The following table gives the calculated transverse speed of sound and elastic constant C13 of 16 crystals that contain iodine. The calculations were carried out with PET-MAD-S 1.6 in UPET.

| crystal | structure | transverse speed of sound (km/s) | C13 (GPa) |
|---|---|---|---|
| Cs2IBr | P4/mmm | 1.396 | 6 |
| Cs3RbLi2In2I12 | R3m | 1.188 | 6 |
| Cs2GeSnI6 | P4/mmm | 1.447 | 6 |
| CsSnI2Br | P4/mmm | 1.408 | 7 |
| Cs3IBr2 | P-6m2 | 1.089 | 8 |
| ZnCdAsI | R3m | 1.547 | 9 |
| CsGeI2Br | P4/mmm | 1.609 | 11 |
| KNaI2 | R-3m | 1.587 | 11 |
| Na2CuSbI6 | P4/m | 1.224 | 16 |
| CsSr2AsI2 | P-6m2 | 1.359 | 16 |
| Li4IN | R-3m | 2.777 | 17 |
| CaIF | P4/nmm | 2.147 | 19 |
| Zr2Ge2PI | P4mm | 2.455 | 20 |
| Pb2IN | R-3m | 1.491 | 35 |
| ScV2IN2 | P-6m2 | 3.441 | 66 |
| ScCu2IN2 | P-6m2 | 2.370 | 70 |

The transverse speed of sound and the elastic constant C13 are broadly related in the same sense, a higher transverse speed of sound usually going with a higher elastic constant C13. The tendency does not hold for Cs2GeSnI6 and Na2CuSbI6. Here Cs2GeSnI6 has the higher transverse speed of sound (1.447 km/s, against 1.224 km/s for Na2CuSbI6), but its elastic constant C13, 6 GPa, is lower than the 16 GPa found for Na2CuSbI6. A mean transverse speed of sound of 2.520 km/s is obtained for the 4 crystals that contain nitrogen, as compared with 1.538 km/s for the others. The values of the transverse speed of sound extend from 1.089 km/s, obtained for Cs3IBr2, up to 3.441 km/s, obtained for ScV2IN2.